For 6 molybdenum-doped crystals, we collect here the substitution energy, distance to the site's neighbours and change in volume per atom as obtained from rVV10 calculations carried out in the unnamed plane-wave code.

```
crystal  crystal structure                      defect  substitution energy (eV)  mean distance to neighbours (Å)  change in volume (%)
TiSe2            CdI2 type  Mo-doped, cell of 27 atoms                     2.389                             2.60                 -0.60
NbWSe4               P-6m2  Mo-doped, cell of 24 atoms                    -0.425                             2.59                  0.02
InSe                 P-6m2  Mo-doped, cell of 32 atoms                     2.598                             2.56                 -0.28
NbS3                   P-1  Mo-doped, cell of 32 atoms                     1.763                             2.55                 -1.30
ZrS2             CdI2 type  Mo-doped, cell of 27 atoms                     3.742                             2.51                 -2.13
NiSi2             fluorite  Mo-doped, cell of 48 atoms                     1.200                             2.48                  1.49
```

A larger change in volume per atom generally goes along with a lower substitution energy in this set. An example of an exception is provided by Mo-doped InSe and Mo-doped NbS3. The change in volume per atom is larger for Mo-doped InSe (-0.28 %) than for Mo-doped NbS3 (-1.30 %), but the substitution energy is higher for Mo-doped InSe, at 2.598 eV against 1.763 eV. All defects are taken to be neutral, with energies given for exchange of atoms with the pure elements.